## Worked example: outward shift of the neighbours and maximum shift of a host atom of silicon vacancies

The values in the table are not measured but calculated: outward shift of the neighbours and maximum shift of a host atom for 9 silicon vacancies, obtained with SevenNet-l3i5 in SevenNet.

```
crystal,crystal structure,defect,mean outward shift of neighbours (Å),max. shift of a host atom (Å)
Si3Ge5,Cm,"Si vacancy (site 1 of 6), cell of 31 atoms",-0.31,0.50
RuSi,P2_13,"Si vacancy, cell of 31 atoms",-0.02,0.18
Si2GeSn3N8,Pm,"Si vacancy (site 2 of 2), cell of 27 atoms",0.19,0.32
Co2NiRuSi8,I4/mmm,"Si vacancy, cell of 23 atoms",-0.02,0.29
NbSi2,P6_222,"Si vacancy, cell of 26 atoms",-0.03,0.14
OsSi,P2_13,"Si vacancy, cell of 31 atoms",0.09,0.25
Si7Sn,R3m,"Si vacancy (site 3 of 7), cell of 31 atoms",-0.32,0.38
Si9C,R3m,"Si vacancy (site 6 of 9), cell of 39 atoms",-0.34,0.95
Si5Sn,P3m1,"Si vacancy (site 5 of 5), cell of 23 atoms",-0.31,0.38
```

- Crystals with a larger outward shift of the neighbours mostly have a smaller maximum shift of a host atom.
- Not every pair follows this. Although the Si vacancy in Si2GeSn3N8 has a larger outward shift of the neighbours than the Si vacancy in NbSi2 (0.19 Å against -0.03 Å), its maximum shift of a host atom is larger (0.32 Å against 0.14 Å).
- Of the crystals in the table, the Si vacancy in Si2GeSn3N8 has the largest outward shift of the neighbours, 0.19 Å, and the Si vacancy in Si9C the smallest, -0.34 Å.